For 15 crystals of 5 elements we calculated the band gaps with PBEsol in Quantum ESPRESSO 7.5, and the table collects the results. The crystal structures were relaxed beforehand with r2SCAN, and these calculations start from those structures. We didn't compute the mean atomic mass. It is set by the formula of each crystal.

```
crystal,structure,band gap (eV),mean atomic mass (u)
Sr2CaMgC4O12,Pm,4.501,23.98
ZrHfSiGeO8,I-4,4.286,41.54
ZrHfSiGeO8,P2,4.155,41.54
CaZrHfPbO6,R3m,3.550,61.30
BaSrZrHfO6,F-43m,3.421,59.07
MgAl2In2CdS8,Imm2,1.764,48.34
ZnBeCdHgS4,Cm,0.705,64.45
ZnCd3HgTe4Se,C222,0.209,119.26
HfTiNb2C2N2,P3m1,0.000,58.03
ZnHg2PbTe2S2,P3m1,0.000,124.13
ZrHf2TiC2N2,P3m1,0.000,68.51
KSrNbWO6,F-43m,0.000,49.95
Si3Ge2Sn3PbC3,Cm,0.000,69.07
SrNbTlWO6,F-43m,0.000,66.47
Al2In4B2Sb3As5,Amm2,0.000,79.67
```

In general, a larger band gap comes with a lower mean atomic mass in this table, with some exceptions. Not every pair fits. For ZnBeCdHgS4 the band gap is 0.705 eV and for KSrNbWO6 it is 0.000 eV, so ZnBeCdHgS4 is ahead there. Its mean atomic mass, however, is higher: 64.45 u for ZnBeCdHgS4, 49.95 u for KSrNbWO6. There is a further exception when you compare ZnCd3HgTe4Se with HfTiNb2C2N2. The band gap of ZnCd3HgTe4Se is larger (0.209 eV versus 0.000 eV). Its mean atomic mass is nevertheless higher, 119.26 u against 58.03 u for HfTiNb2C2N2. For the 7 crystals that contain oxygen, the band gap averages 2.845 eV, compared with 0.335 eV for the remaining ones.

One thing to remember about PBEsol is that its band gaps are usually smaller than measured ones.